The table lists density and bulk modulus for 12 crystals of four elements, calculated with PET-OMat-S in UPET 0.3.1.

```
crystal            density (g/cm³)  bulk modulus (GPa)
Hf3Co3SiGe2 (P-6)             10.9                 169
Ti2Ta2CN (Cmmm)               10.0                 221
ZrHfCN (Pm)                    9.9                 235
V2Co3PtSi2 (Pm)                8.8                 170
TiNbW2Si4 (Pmm2)               8.4                 168
ScAlCdAu (F-43m)               8.3                  86
MnCoNi2B2 (Fmm2)               7.9                 215
NiPdSiGe (Pm)                  7.7                 138
EuGaNi2Si (I4mm)               7.4                  91
TaGaCd2As4 (Pmm2)              6.0                  52
Sc5ZrGaTe2 (Amm2)              5.2                  74
Mg6Zn2PN (P4/mmm)              2.7                  50
```

Crystals with a higher bulk modulus mostly have a higher density as well. An exception appears with ZrHfCN (bulk modulus 235 GPa, density 9.9 g/cm³) and Hf3Co3SiGe2 (bulk modulus 169 GPa, density 10.9 g/cm³): the crystal with the higher bulk modulus, ZrHfCN, has the lower density.

No crystal here exceeds the bulk modulus of ZrHfCN, which is 235 GPa, and none falls below that of Mg6Zn2PN, which is 50 GPa. A mean bulk modulus of 72 GPa holds for the 3 crystals that contain gallium, compared with 161 GPa for the others.

These results do not show that each crystal can be made. Some of them exist only on paper.